**Crystals of space group P4/mbm compared by Debye temperatures**

We calculated the Debye temperatures for 9 crystals of space group P4/mbm with PBEsol in VASP 6.6.1, and the results are listed below. The mean atomic mass in the table is not a result of the calculations. It follows directly from the chemical formula.

```
crystal  elastic Debye temperature (K)  mean atomic mass (u)
CsPbI3                          103.45                   144
Ta3Ga2                          382.96                   136
Ta3Be2                          394.51                   112
Ti2WSi2                         547.12                    67
SrZrO3                          573.91                    45
LaB2C2                          695.24                    37
SrTiO3                          691.24                    37
YB2C2                           832.12                    27
ScB2C2                          942.03                    18
```

The highest Debye temperature belongs to ScB2C2 (942.03 K), and the lowest to CsPbI3 (103.45 K). There is a tendency here: a higher Debye temperature usually goes along with a lower mean atomic mass. Averaged over the 3 crystals that contain boron, the Debye temperature is 823.13 K. Over all the others, it is 448.87 K. In the series ScB2C2 942.03 K, YB2C2 832.12 K, LaB2C2 695.24 K, one element moves down its group step by step, and the Debye temperature decreases with each step.